For 8 crystals of space group P4/mmm that contain iodine we tabulate the elastic constant C33, maximum zone-centre phonon frequency without LO shift and Young's modulus. These are computed results, obtained with PET-MAD-S 1.6 using UPET 0.3.1.

<table>
<tr><th>crystal</th><th>C33 (GPa)</th><th>max. phonon at Γ, no LO shift (cm⁻¹)</th><th>Young's modulus (GPa)</th></tr>
<tr><td>CsGeI2Br</td><td>44</td><td>65.8</td><td>29.81</td></tr>
<tr><td>Cs2LiAlI6</td><td>23</td><td>333.8</td><td>21.83</td></tr>
<tr><td>CsGeI2F</td><td>73</td><td>141.4</td><td>36.88</td></tr>
<tr><td>Cs2LiInI6</td><td>20</td><td>188.6</td><td>21.29</td></tr>
<tr><td>Cs2IBr</td><td>27</td><td>81.7</td><td>21.00</td></tr>
<tr><td>Cs2LiGaI6</td><td>23</td><td>209.2</td><td>21.29</td></tr>
<tr><td>Ba2SbI</td><td>89</td><td>115.8</td><td>38.64</td></tr>
<tr><td>NaCuI2</td><td>51</td><td>193.9</td><td>39.40</td></tr>
</table>

The Young's modulus and the elastic constant C33 tend to rise together: a higher Young's modulus mostly goes with a higher elastic constant C33. One case running against this is Cs2LiAlI6, whose Young's modulus (21.83 GPa) exceeds that of Cs2IBr (21.00 GPa) while its elastic constant C33 (23 GPa) is lower than that of Cs2IBr (27 GPa).